**Calculated substitution energy, maximum gap near the Fermi level and distance to the site's neighbours for point defects in crystals that contain aluminium**

The numbers below are calculated, not measured: substitution energy, maximum gap near the Fermi level and distance to the site's neighbours for 16 point defects in crystals that contain aluminium, obtained with PBEsol in VASP 6.6.1.

| crystal | crystal structure | defect | substitution energy (eV) | max. gap near the Fermi level (eV) | mean distance to neighbours (Å) |
|---|---|---|---|---|---|
| GaAl3N4 | Pm-3m | Se-doped, cell of 32 atoms | 7.1 | 1.36 | 2.3170 |
| CaLaAlO4 | I4mm | Ge-doped, cell of 35 atoms | 5.4 | 2.96 | 1.8612 |
| Ba2AlSbO6 | Fm-3m | Zn-doped, cell of 40 atoms | 5.3 | 1.60 | 2.0591 |
| AlN | zinc blende | C-doped, cell of 54 atoms | 5.2 | 2.38 | 1.9489 |
| Al4C3 | R-3m | Hg-doped, cell of 28 atoms | 5.2 | 0.53 | 2.2462 |
| AlInCu2O4 | R-3m | Zn-doped, cell of 32 atoms | 4.1 | 0.65 | 2.1366 |
| GaAlN2 | P3m1 | P-doped, cell of 36 atoms | 3.4 | 2.22 | 2.2123 |
| Al4GaP5 | I-4 | Ge-doped, cell of 30 atoms | 2.4 | 1.16 | 2.4352 |
| AlGaO3 | – | Zn-doped, sheet, cell of 35 atoms | 1.8 | 2.19 | 1.9330 |
| Al2AsP | P3m1 | Sn-doped, cell of 36 atoms | 1.7 | 1.23 | 2.5990 |
| Al4SbP3 | P-43m | Si-doped, cell of 32 atoms | 1.1 | 0.49 | 2.3936 |
| Al3Ga2P5 | Imm2 | Zn-doped, cell of 30 atoms | 1.1 | 1.37 | 2.3475 |
| AlCuSe2 | I-42d | Te-doped, cell of 32 atoms | 0.8 | 0.92 | 2.5535 |
| Ti2AlNi2Sb | R3m | Y-doped, cell of 24 atoms | 0.6 | 0.42 | 2.8289 |
| GaAlAs2 | P-4m2 | Se-doped, cell of 32 atoms | 0.4 | 0.83 | 2.5524 |
| AlGa4N5 | R3m | Si-doped, cell of 40 atoms | 0.2 | 1.89 | 1.7944 |

There is a general tendency for the distance to the site's neighbours to be smaller when the maximum gap near the Fermi level is larger, but it is a tendency, not a strict rule. Compare Sn-doped Al2AsP with Hg-doped Al4C3. Although Sn-doped Al2AsP has the larger maximum gap near the Fermi level, 1.23 eV against 0.53 eV, its distance to the site's neighbours of 2.5990 Å is larger than that of Hg-doped Al4C3, 2.2462 Å. We see the same kind of exception with Zn-doped Al3Ga2P5 and Zn-doped AlInCu2O4. Although the maximum gap near the Fermi level of Zn-doped Al3Ga2P5 is larger (1.37 eV against 0.65 eV), its distance to the site's neighbours is larger: 2.3475 Å for Zn-doped Al3Ga2P5 versus 2.1366 Å for Zn-doped AlInCu2O4. In this set, Y-doped Ti2AlNi2Sb has the largest distance to the site's neighbours, 2.8289 Å, and Si-doped AlGa4N5 the smallest, 1.7944 Å. For clarity: the defects carry no charge, and the energies assume atoms are exchanged with the pure elements.